Calculated change in volume per atom, maximum gap near the Fermi level and maximum atomic spin moment of tungsten-doped crystals

The table lists the change in volume per atom, maximum gap near the Fermi level and maximum atomic spin moment of 9 tungsten-doped crystals. The values were calculated with r2SCAN+rVV10 in the unnamed plane-wave code.

| crystal | crystal structure | defect | change in volume (%) | max. gap near the Fermi level (eV) | max. spin moment of an atom (μB) |
|---|---|---|---|---|---|
| SiC | P6_3mc | W-doped, cell of 32 atoms | 2.53 | 1.36 | 0.9 |
| ZrSiO4 | I4_1/amd | W-doped, cell of 48 atoms | -0.53 | 2.87 | 1.2 |
| CuInS2 | I-42d | W-doped, cell of 40 atoms | -0.92 | 0.31 | 0.6 |
| BiVO4 | I4_1/a | W-doped, cell of 24 atoms | 1.98 | 2.08 | 0.4 |
| ZrS2 | CdI2 type | W-doped, cell of 27 atoms | -2.34 | 0.36 | 1.1 |
| GeBi2Te4 | R-3m | W-doped, cell of 28 atoms | -1.63 | 0.39 | 2.1 |
| ZnSnP2 | I-42d | W-doped, cell of 32 atoms | -1.13 | 0.38 | 1.0 |
| HfSiO4 | I4_1/amd | W-doped, cell of 48 atoms | 2.29 | 3.21 | 0.8 |
| LaVO4 | P2_1/c | W-doped, cell of 24 atoms | 1.09 | 2.96 | 0.7 |

The maximum gap near the Fermi level ranges from 0.31 eV for W-doped CuInS2 to 3.21 eV for W-doped HfSiO4. The maximum gap near the Fermi level and the change in volume per atom tend to rise together. A larger maximum gap near the Fermi level usually goes with a larger change in volume per atom. W-doped LaVO4 goes against this tendency when set beside W-doped SiC. Its maximum gap near the Fermi level is larger (2.96 eV against 1.36 eV). Its change in volume per atom is smaller (1.09 % against 2.53 %). The table holds 4 crystals that contain oxygen. The mean maximum gap near the Fermi level is 2.78 eV for these and 0.56 eV for the rest.